Each row gives the calculated Fermi velocity and mean nearest-neighbour distance for one of 8 crystals of space group R-3m. The calculations used LDA, run in CP2K 2026.2.

| crystal | mean Fermi velocity (×10⁵ m/s) | mean nearest-neighbour distance (Å) |
|---|---|---|
| ZrSnS2 | 5.654 | 2.71 |
| B2PN | 9.883 | 1.90 |
| Ga2PN | 8.806 | 2.27 |
| CuBiTe2 | 7.530 | 2.87 |
| Ga2SbP | 11.899 | 2.61 |
| Cu | 10.479 | 2.50 |
| InPb | 12.496 | 3.34 |
| In2PN | 7.188 | 2.47 |

Sorting by Fermi velocity gives no consistent order in mean nearest-neighbour distance. InPb shows the largest mean nearest-neighbour distance of the set, 3.34 Å, and B2PN the smallest, 1.90 Å.